Results for crystals of space group I4/mmm: bulk modulus and volume per atom

We calculated the bulk modulus and volume per atom of 11 crystals of space group I4/mmm. The calculations used LDA and were run in SIESTA 5.4.2.

```
crystal,bulk modulus (GPa),volume per atom (Å³)
Ba4Bi2O,42.5,34.859
Ba4Sb2O,45.2,33.963
SnPb2TeSe2,54.9,28.999
Sn,58.2,26.209
Mg2Bi,46.1,24.599
W2S5O,131.3,22.097
Li3ICl2,32.3,19.160
Bi2SeO2,98.2,18.164
VAl3,133.2,14.032
CoSi2,199.2,11.478
HfH2,166.7,8.287
```

The volume per atom and the bulk modulus tend to move in opposite directions. A larger volume per atom usually comes with a lower bulk modulus. An exception to the trend: SnPb2TeSe2 has a larger volume per atom than Li3ICl2 (28.999 Å³ against 19.160 Å³), but a higher bulk modulus (54.9 GPa against 32.3 GPa). Of all crystals in the table, CoSi2 has the highest bulk modulus and Li3ICl2 the lowest.